For 16 point defects in crystals that contain iridium we compute the defect formation energy and outward shift of the neighbours with PET-MAD-S 1.6 in UPET. The table gives the values.

| crystal | crystal structure | defect | defect formation energy (eV) | mean outward shift of neighbours (Å) |
|---|---|---|---|---|
| IrWO5 | Amm2 | Ir-on-W antisite, cell of 28 atoms | 5.723 | 0.038 |
| LaIrSi3 | I4mm | Ir vacancy, cell of 24 atoms | 3.752 | -0.075 |
| IrSb3 | Im-3 | Sb vacancy, cell of 31 atoms | 3.490 | 0.090 |
| LaIn5Ir | P4/mmm | La vacancy, cell of 27 atoms | 3.001 | -0.110 |
| Ir3W | P6_3/mmc | Ir vacancy, cell of 23 atoms | 2.643 | -0.032 |
| AlCuIr | Pmmm | Ir vacancy, cell of 23 atoms | 2.214 | -0.054 |
| LiAgIr2O6 | R3 | Ir vacancy (site 1 of 2), cell of 39 atoms | 2.075 | 0.087 |
| PtIrSiGe | Pmc2_1 | Pt vacancy, cell of 31 atoms | 1.998 | -0.051 |
| Al3Cu2Ir | Cmmm | Ir vacancy, cell of 23 atoms | 1.873 | -0.103 |
| BaIr2P2 | I4/mmm | Ir-on-P antisite, cell of 25 atoms | 1.830 | -0.105 |
| Be2AlGaIr4 | R-3m | Ir vacancy (next to 1 Al, 4 Be and 3 Ga), cell of 31 atoms | 1.718 | -0.052 |
| Li2IrOsO6 | R-3 | Ir-on-Os antisite, cell of 40 atoms | 1.384 | 0.043 |
| TaAl4Ir5 | P4/mmm | Ta-on-Al antisite (site 1 of 2), cell of 40 atoms | 1.310 | 0.041 |
| Al4Ir2Ru2Mo | P3m1 | Al vacancy (next to 1 Ir, 3 Mo and 6 Ru), cell of 35 atoms | 1.299 | -0.236 |
| AlIr3 | Cu3Au type | Al-on-Ir antisite, cell of 32 atoms | 0.037 | 0.007 |
| TiIrO4 | Cmmm | Ti-on-Ir antisite, cell of 24 atoms | -7.260 | -0.013 |

In this table the outward shift of the neighbours and the defect formation energy show no clear relation. The mean outward shift of the neighbours is 0.039 Å among the 4 crystals that contain oxygen and -0.057 Å among the others.

We treat all defects as neutral and compute their energies for atoms exchanged with the pure elements.